### Densities of states near the Fermi level of crystals of space group Pm

The table below lists the densities of states near the Fermi level of 11 crystals of space group Pm, calculated with r2SCAN in Quantum ESPRESSO. Before these calculations, all structures were relaxed using PBE. Unlike the other columns, the mean atomic mass was not calculated. It is fixed by the formula of each crystal.

```
crystal     mean atomic mass (u)  DOS within 0.2 eV of the Fermi level (states/eV per atom)
NiPd2PtSi4                  72.4                                                      0.264
ZrTi2MoSi4                  49.4                                                      0.499
ZrHfTi2Si4                  59.7                                                      0.265
Zr2TiPdSi4                  56.1                                                      0.535
ZrHf3Si4                    92.4                                                      0.213
ZrTi2NiSi4                  44.7                                                      0.514
Zr2HfTiSi4                  65.1                                                      0.252
CoPt2IrSi4                  94.2                                                      0.170
NiPdPt2Si4                  83.5                                                      0.282
NiPt3Si4                    94.5                                                      0.268
Ni2PtRuSi4                  65.7                                                      0.327
```

If the crystals are compared in pairs, the one with the higher mean atomic mass usually has the lower density of states near the Fermi level. Compare NiPdPt2Si4 with Zr2HfTiSi4: NiPdPt2Si4 has the higher mean atomic mass (83.5 u against 65.1 u) but the higher density of states near the Fermi level (0.282 states/eV per atom against 0.252 states/eV per atom). Zr2TiPdSi4 has the highest density of states near the Fermi level in the table, at 0.535 states/eV per atom, whereas the lowest density of states near the Fermi level belongs to CoPt2IrSi4, at 0.170 states/eV per atom. Averaged over the 5 crystals that contain titanium, the density of states near the Fermi level is 0.413 states/eV per atom. The remaining crystals average 0.254 states/eV per atom.